I ran r2SCAN calculations in the unnamed plane-wave code for 11 crystals that contain iron, and the table gives their density, maximum zone-centre phonon frequency without LO shift, minimum optical phonon frequency and mean nearest-neighbour distance.

| crystal | density (g/cm³) | max. phonon at Γ, no LO shift (cm⁻¹) | min. optical phonon at Γ (cm⁻¹) | mean nearest-neighbour distance (Å) |
|---|---|---|---|---|
| FePt3 (Cu3Au type) | 18.072 | 186.62 | 106.24 | 2.7513 |
| Fe2NiSn (F-43m) | 8.927 | 246.27 | 189.13 | 2.5945 |
| FeSb3 (Im-3) | 7.255 | 267.80 | 73.34 | 2.5706 |
| FeSbI (Pmn2_1) | 7.561 | 255.93 | 96.76 | 2.5533 |
| FeNi (P4/mmm) | 8.521 | 305.91 | 211.59 | 2.5063 |
| VAlFe2 (Heusler) | 6.957 | 394.25 | 253.65 | 2.4496 |
| FeRuSe4 (P2/m) | 7.490 | 299.16 | 140.21 | 2.3956 |
| Ga3Fe (P4_2/mnm) | 7.085 | 345.77 | 67.28 | 2.3528 |
| CaFe2P2 (I4/mmm) | 4.947 | 425.20 | 190.49 | 2.3490 |
| BiFeO3 (R3c) | 8.342 | 629.78 | 81.22 | 2.0111 |
| CrFeO3 (R-3) | 5.260 | 656.61 | 179.97 | 1.9412 |

Crystals with a higher maximum zone-centre phonon frequency without LO shift mostly have a lower density. Against this trend, BiFeO3 has a density of 8.342 g/cm³, which is higher than the 7.255 g/cm³ of FeSb3, although its maximum zone-centre phonon frequency without LO shift of 629.78 cm⁻¹ is higher than the 267.80 cm⁻¹ of FeSb3. Of the crystals in the table, FePt3 has the highest density, at 18.072 g/cm³, and CaFe2P2 has the lowest density, at 4.947 g/cm³.